## Change in volume per atom, substitution energy and distance to the site's neighbours in silicon-doped crystals that contain aluminium

For 10 silicon-doped crystals that contain aluminium, the change in volume per atom, substitution energy and distance to the site's neighbours given below were calculated with PBE, using the unnamed plane-wave code.

| crystal | crystal structure | defect | change in volume (%) | substitution energy (eV) | mean distance to neighbours (Å) |
|---|---|---|---|---|---|
| NbAl10Mo | R-3 | Si-doped, cell of 48 atoms | -0.43 | 0.417 | 2.8065 |
| Ti2AlGa | Pmmm | Si-doped, cell of 32 atoms | -0.74 | -0.316 | 2.7924 |
| VAl3 | I4/mmm | Si-doped, cell of 36 atoms | -0.55 | 0.237 | 2.7338 |
| AlInBiAs | R3m | Si-doped, cell of 28 atoms | -0.28 | 1.306 | 2.5704 |
| AlGaAsN | Pmm2 | Si-doped, cell of 32 atoms | 4.33 | 1.102 | 2.4929 |
| AlInO3 | P6_3/mmc | Si-doped, cell of 30 atoms | 0.77 | 2.585 | 1.7818 |
| AlGaIn2P4 | P3m1 | Si-doped, cell of 32 atoms | -0.26 | 1.660 | 2.3703 |
| ZrHfAl4C5 | R3m | Si-doped, cell of 33 atoms | 3.03 | 1.584 | 2.5365 |
| AlGa2AsP2 | P3m1 | Si-doped, cell of 24 atoms | -0.24 | 1.497 | 2.4208 |
| AlB2P3 | Cmc2_1 | Si-doped, cell of 72 atoms | -0.40 | 1.368 | 2.3118 |

- The change in volume per atom and the substitution energy tend to increase together across the table.
- Contrary to this tendency, the substitution energy of Si-doped AlGaAsN (1.102 eV) is lower than that of Si-doped AlGaIn2P4 (1.660 eV), even though the change in volume per atom of Si-doped AlGaAsN (4.33 %) is larger than that of Si-doped AlGaIn2P4 (-0.26 %).
- Of the crystals listed, Si-doped AlGaAsN has the largest change in volume per atom (4.33 %) and Si-doped Ti2AlGa the smallest (-0.74 %).

Only neutral defects are treated, and the energies assume that atoms are exchanged with the pure elements.